### Calculated lattice parameter a, band gap and lattice parameter b of crystals of space group Fddd that contain oxygen

For 6 crystals of space group Fddd that contain oxygen, we calculated lattice parameter a, band gap and lattice parameter b with r2SCAN+rVV10, using the unnamed plane-wave code. The results are given in the following table.

\begin{tabular}{lrrr}
\hline
crystal & a (Å) & band gap (eV) & b (Å) \\
\hline
LaHO & 7.59 & 2.60 & 9.511 \\
YHO & 7.22 & 2.61 & 8.698 \\
InOF & 7.03 & 2.16 & 8.375 \\
AuHO & 6.94 & 0.00 & 8.032 \\
ScHO & 6.77 & 2.07 & 7.975 \\
InHO & 7.41 & 2.60 & 7.693 \\
\hline
\end{tabular}

When the crystals are compared pairwise, the one with the larger band gap mostly has the larger lattice parameter a too. An exception is found in YHO and LaHO. The band gap is 2.61 eV for YHO and 2.60 eV for LaHO, so YHO has the larger band gap, while its lattice parameter a, 7.22 Å, is smaller than that of LaHO, 7.59 Å. Of all entries, ScHO shows the smallest lattice parameter a, 6.77 Å, and LaHO the largest, 7.59 Å.